Films with (110) faces and their mean nearest-neighbour distance, density of states near the Fermi level and surface energy

Listed here are 9 films with (110) faces together with their mean nearest-neighbour distance, density of states near the Fermi level and surface energy, each value having been calculated at the r2SCAN level in GPAW.

| crystal | crystal structure | film | mean nearest-neighbour distance (Å) | DOS within 0.2 eV of the Fermi level (states/eV per atom) | surface energy (J/m²) |
|---|---|---|---|---|---|
| PtRu(110) | P4/mmm | 9.5 Å | 2.646 | 1.4 | 2.6 |
| Ta(110) | bcc | 13.9 Å | 2.809 | 1.2 | 2.5 |
| FeSi(110) | CsCl type | 5.8 Å | 2.359 | 0.7 | 2.0 |
| Ti2AlCu(110) | Pmmm | 6.9 Å | 2.660 | 1.0 | 1.9 |
| ZnRu2Ge(110) | P4/mmm | 6.3 Å | 2.542 | 1.1 | 1.7 |
| CdO(110) | rock salt | 6.6 Å | 2.247 | 0.2 | 1.5 |
| CoNiSiGe(110) | Pmm2 | 8.9 Å | 2.320 | 0.6 | 1.1 |
| Li(110) | bcc | 14.6 Å | 2.949 | 0.5 | 0.5 |
| KHg2(110) | Imma | 6.5 Å | 3.200 | 0.5 | 0.3 |

Of all the entries, PtRu(110) shows the highest density of states near the Fermi level (1.4 states/eV per atom) and CdO(110) the lowest (0.2 states/eV per atom). A higher surface energy is usually accompanied by a higher density of states near the Fermi level in this table. Not every crystal fits. FeSi(110) has a higher surface energy than ZnRu2Ge(110) (2.0 J/m² against 1.7 J/m²), but a lower density of states near the Fermi level (0.7 states/eV per atom against 1.1 states/eV per atom).